For 15 crystals that contain magnesium I calculated the refractive index, volume per atom and band gap with r2SCAN, using the unnamed plane-wave code. The results are in the table below. I took the mean atomic mass straight from the formula, not from the calculations.

| crystal | long-wavelength refractive index | volume per atom (Å³) | mean atomic mass (u) | band gap (eV) |
|---|---|---|---|---|
| CaMgSi2P4 (I-4) | 2.9 | 21.2 | 30.56 | 1.6 |
| Mg2TeSe (P4/mmm) | 2.6 | 23.5 | 63.80 | 1.3 |
| MgBe3Te4 (P-43m) | 2.5 | 25.3 | 70.22 | 2.5 |
| Mg2ZnHgTe2S2 (Fmm2) | 2.5 | 27.4 | 79.24 | 1.4 |
| KMgP (P4/nmm) | 2.3 | 24.9 | 31.46 | 2.3 |
| Mg2ZnHgS4 (I-42m) | 2.3 | 22.6 | 55.35 | 2.2 |
| CaMg2S3 (P-3m1) | 2.2 | 19.4 | 30.81 | 3.3 |
| MgCdSeS (Cm) | 2.2 | 25.7 | 61.94 | 2.1 |
| Mg2SiSnN4 (Pc) | 2.2 | 12.2 | 31.43 | 2.7 |
| Mg2TeS (P3m1) | 2.1 | 27.8 | 52.07 | 2.1 |
| MgH2 (Pa-3) | 2.0 | 9.1 | 8.77 | 3.2 |
| LaMg2TaO6 (C2/m) | 2.0 | 13.4 | 46.45 | 3.7 |
| CaMg3C8 (Immm) | 1.9 | 13.9 | 17.42 | 2.4 |
| MgS (P3m1) | 1.9 | 22.7 | 28.18 | 4.1 |
| MgZnO2 (Pmc2_1) | 1.8 | 11.8 | 30.42 | 2.7 |

As a rule, the higher the mean atomic mass, the larger the volume per atom, although the trend is not strict. One case against the trend: for LaMg2TaO6 the mean atomic mass is 46.45 u and the volume per atom is 13.4 Å³, for MgS the mean atomic mass is 28.18 u and the volume per atom is 22.7 Å³. The higher mean atomic mass here comes with the smaller volume per atom. With almost equal mean atomic masses, 30.81 u for CaMg2S3 and 30.42 u for MgZnO2, the two still differ clearly in volume per atom: 19.4 Å³ against 11.8 Å³.